Nitrogen-doped crystals: computed distance to the site's neighbours, substitution energy and change in volume per atom

The table lists 12 nitrogen-doped crystals. For each, the distance to the site's neighbours, substitution energy and change in volume per atom come from r2SCAN calculations run in VASP 6.6.1.

| crystal | crystal structure | defect | mean distance to neighbours (Å) | substitution energy (eV) | change in volume (%) |
|---|---|---|---|---|---|
| Sr2TiRuO6 | P4/mmm | N-doped, cell of 40 atoms | 1.781 | 2.215 | 0.12 |
| NbSiC2 | P3m1 | N-doped, cell of 36 atoms | 1.969 | −1.287 | −0.51 |
| MgZnO2 | Pm | N-doped, cell of 32 atoms | 2.027 | 5.646 | 0.66 |
| Ba2SrSn3O9 | P-3m1 | N-doped, cell of 30 atoms | 2.097 | 5.073 | 0.77 |
| Al2SiO5 | Pnma | N-doped, cell of 32 atoms | 1.708 | 5.162 | 1.08 |
| Li3ClO | Pm-3m | N-doped, cell of 40 atoms | 1.986 | 6.348 | 1.83 |
| AlInO3 | P6_3/mmc | N-doped, cell of 30 atoms | 1.907 | 5.596 | 0.62 |
| ReO3 | ReO3 type | N-doped, cell of 32 atoms | 1.838 | 2.871 | 0.12 |
| Y3C2I | P-3m1 | N-doped, cell of 24 atoms | 2.546 | −2.511 | −1.28 |
| ZrHfAl4C5 | R3m | N-doped, cell of 33 atoms | 2.050 | −3.432 | −0.93 |
| GeSn3O8 | Immm | N-doped, cell of 24 atoms | 2.070 | 4.388 | 0.93 |
| AlInCdO4 | Imma | N-doped, cell of 28 atoms | 2.110 | 5.135 | 0.37 |

The distance to the site's neighbours ranges from 1.708 Å for N-doped Al2SiO5 to 2.546 Å for N-doped Y3C2I. In this table the distance to the site's neighbours and the change in volume per atom show no clear relation. N-doped ZrHfAl4C5 and N-doped GeSn3O8 show that a similar distance to the site's neighbours need not mean a similar change in volume per atom: 2.050 Å and 2.070 Å, but −0.93 % and 0.93 %.

Each defect is neutral, and its energy is taken relative to the pure elements with which atoms are exchanged.